Using UPET, I obtained the distance to the site's neighbours and substitution energy of 17 bismuth-doped crystals at the PET-OMat-S level. These calculated values are listed in the table.

| crystal | crystal structure | defect | mean distance to neighbours (Å) | substitution energy (eV) |
|---|---|---|---|---|
| Si4GeC | P3m1 | Bi-doped, −2% biaxial strain in the (0001) plane, cell of 24 atoms | 2.63 | 2.24 |
| Zr3HfN4 | Cmmm | Bi-doped, cell of 32 atoms | 2.42 | 7.03 |
| Si2Ge5Sn | P3m1 | Bi-doped, cell of 32 atoms | 2.71 | 0.82 |
| Si8GeSn | R3m | Bi-doped, cell of 40 atoms | 2.66 | 1.04 |
| Pt2SiGe | P2_1/m | Bi-doped, cell of 32 atoms | 2.89 | 1.76 |
| Sr2ZrTiO6 | I4/m | Bi-doped, cell of 40 atoms | 2.21 | 8.31 |
| ReMoTe2S2 | Imm2 | Bi-doped, cell of 24 atoms | 2.86 | 2.65 |
| ZrTi2Pb3O9 | P4mm | Bi-doped, cell of 30 atoms | 2.33 | 0.97 |
| PbO2 | Pbcn | Bi-doped, cell of 24 atoms | 2.19 | -0.59 |
| TaW5Mo2 | Pm | Bi-doped, cell of 32 atoms | 2.85 | 3.53 |
| Cu | fcc | Bi-doped, cell of 27 atoms | 2.69 | 1.59 |
| Ti3SnS8 | – | Bi-doped, sheet, cell of 36 atoms | 2.73 | 3.70 |
| Ta2WMo2C5 | P3m1 | Bi-doped, cell of 40 atoms | 2.43 | 7.68 |
| Mg2Cd3Se5 | I-4m2 | Bi-doped, cell of 50 atoms | 2.82 | 2.38 |
| Si2SnO6 | C2 | Bi-doped, cell of 36 atoms | 2.15 | 2.32 |
| TaAs | I4_1md | Bi-doped, cell of 36 atoms | 2.78 | 3.00 |
| Ta6Ni16Si7 | Fm-3m | Bi-doped, cell of 29 atoms | 2.46 | 4.65 |

In this table I find no clear relation between the substitution energy and the distance to the site's neighbours. I find a mean distance to the site's neighbours of 2.22 Å for the 4 crystals that contain oxygen, and of 2.69 Å for the rest. Each defect is treated as neutral, and atoms exchanged in forming it are referred to the pure elements.